### A table of mean nearest-neighbour distance, longitudinal speed of sound and estimated Vickers hardness for crystals of space group Imm2

This table covers 6 crystals of space group Imm2. The mean nearest-neighbour distance, longitudinal speed of sound and estimated Vickers hardness shown for each were computed with SevenNet-0+D3(BJ), and the runs were done in SevenNet.

```
crystal,mean nearest-neighbour distance (Å),longitudinal speed of sound (km/s),estimated Vickers hardness (GPa)
Al2Ga2InP5,2.379,5.721,4.2
Al2InP3,2.385,6.205,4.8
Al2InAs3,2.478,4.641,3.7
Al5Sb4As,2.577,4.476,2.9
Al2InSb3,2.692,3.819,2.2
In5Sb4As,2.762,3.235,1.8
```

Sorted by estimated Vickers hardness, the crystals stand in exactly the same order as sorted by longitudinal speed of sound, without exception. Averaged over the 3 crystals that contain antimony, the longitudinal speed of sound is 3.843 km/s. For the rest of the table it is 5.522 km/s. Along Al2InP3 6.205 km/s, Al2InAs3 4.641 km/s, Al2InSb3 3.819 km/s, where one element moves down its group and the rest stays the same, the longitudinal speed of sound goes down at every step.